# Change in volume per atom and density of states near the Fermi level: calculated values for point defects in crystals that contain nitrogen

The 14 point defects in crystals that contain nitrogen in this table are compared by change in volume per atom and density of states near the Fermi level. The calculations used PBE and were run in CP2K 2026.2.

```json
[
  {"crystal": "HfTiN2", "crystal structure": "P4/mmm", "defect": "25% P", "change in volume (%)": 13.971, "DOS within 0.4 eV of the Fermi level (states/eV per atom)": 0.50},
  {"crystal": "ZrTiRuN3", "crystal structure": "P3m1", "defect": "8.33% S", "change in volume (%)": 6.861, "DOS within 0.4 eV of the Fermi level (states/eV per atom)": 0.33},
  {"crystal": "Ga4AsPN2", "crystal structure": "P3m1", "defect": "25% Cd", "change in volume (%)": 6.860, "DOS within 0.4 eV of the Fermi level (states/eV per atom)": 0.24},
  {"crystal": "Ga2AsN", "crystal structure": "R3m", "defect": "25% Te", "change in volume (%)": 5.421, "DOS within 0.4 eV of the Fermi level (states/eV per atom)": 0.15},
  {"crystal": "Ti3CN2", "crystal structure": "P-3m1", "defect": "16.7% Hf", "change in volume (%)": 3.842, "DOS within 0.4 eV of the Fermi level (states/eV per atom)": 0.37},
  {"crystal": "ZrHfN2", "crystal structure": "P4/mmm", "defect": "25% Pb, +1% biaxial strain in the (001) plane", "change in volume (%)": 2.834, "DOS within 0.4 eV of the Fermi level (states/eV per atom)": 0.29},
  {"crystal": "TaNb4N5", "crystal structure": "Amm2", "defect": "10% F", "change in volume (%)": 2.426, "DOS within 0.4 eV of the Fermi level (states/eV per atom)": 0.20},
  {"crystal": "Zr7HfN8", "crystal structure": "I4/mmm", "defect": "7.14% Sn", "change in volume (%)": 1.979, "DOS within 0.4 eV of the Fermi level (states/eV per atom)": 0.33},
  {"crystal": "HfTi3N4", "crystal structure": "P4/mmm", "defect": "25% C", "change in volume (%)": 1.505, "DOS within 0.4 eV of the Fermi level (states/eV per atom)": 0.33},
  {"crystal": "Ti4NbN5", "crystal structure": "R-3m", "defect": "20% O", "change in volume (%)": 0.966, "DOS within 0.4 eV of the Fermi level (states/eV per atom)": 0.48},
  {"crystal": "TiN", "crystal structure": "rock salt", "defect": "12.5% O", "change in volume (%)": 0.696, "DOS within 0.4 eV of the Fermi level (states/eV per atom)": 0.39},
  {"crystal": "Ta3Cr3W2N4", "crystal structure": "P4mm", "defect": "12.5% C", "change in volume (%)": 0.366, "DOS within 0.4 eV of the Fermi level (states/eV per atom)": 0.37},
  {"crystal": "HfAlN", "crystal structure": "Pmn2_1", "defect": "25% C", "change in volume (%)": 0.041, "DOS within 0.4 eV of the Fermi level (states/eV per atom)": 0.18},
  {"crystal": "Al3PN2", "crystal structure": "P3m1", "defect": "8.33% C", "change in volume (%)": -0.175, "DOS within 0.4 eV of the Fermi level (states/eV per atom)": 0.07}
]
```

The table shows no clear relation between density of states near the Fermi level and change in volume per atom.